Here we look at 11 crystals that contain germanium. Their formation energy and volume per atom, given in the table, come from calculations with PBE carried out in GPAW. The mean atomic mass is fixed by the formula, so it is not among the calculated results. Calculations of this kind do not show whether all of these crystals can actually be made, and some of them exist only on paper.

```
crystal             formation energy (eV/atom)  mean atomic mass (u)  volume per atom (Å³)
GeO2 (P4_2/mnm)                          −1.60                  34.9                   9.8
Ni3PdSiGe (Pmma)                         −0.37                  63.9                  12.6
Ge4Sn3Se7 (C2/m)                         −0.30                  85.7                  24.8
Zn2SiGeAs4 (I-4)                         −0.18                  66.4                  22.9
CoNi2Ge6 (I4/mmm)                        −0.17                  68.0                  15.6
TaCoSi2Ge2 (R3m)                         −0.13                  73.6                  15.8
GeSnSe4 (Cmmm)                           −0.03                  84.5                  26.6
Si3Ge4Pb (P-43m)                          0.15                  72.7                  24.4
Si3Ge4Pb (Amm2)                           0.15                  72.7                  24.5
SiGe4Sn3 (R3)                             0.18                  84.3                  25.1
Nb2Ge3Pb4C3 (P3m1)                        0.65                 105.7                  22.5
```

Of all the crystals in the table, GeSnSe4 has the largest volume per atom, 26.6 Å³, and GeO2 the smallest, 9.8 Å³. If we order the crystals by volume per atom, the mean atomic mass mostly increases along the list, so a larger volume per atom tends to come with a higher mean atomic mass.

One exception is Si3Ge4Pb (Amm2) compared with Nb2Ge3Pb4C3. Its volume per atom of 24.5 Å³ exceeds the 22.5 Å³ of Nb2Ge3Pb4C3, while its mean atomic mass of 72.7 u is lower than the 105.7 u of Nb2Ge3Pb4C3. Compare Zn2SiGeAs4 and Nb2Ge3Pb4C3. Their volume per atom is almost equal (22.9 Å³ and 22.5 Å³), while the mean atomic mass is 66.4 u for the first and 105.7 u for the second. The 3 crystals that contain tin have a mean volume per atom of 25.5 Å³, while the others average 18.5 Å³.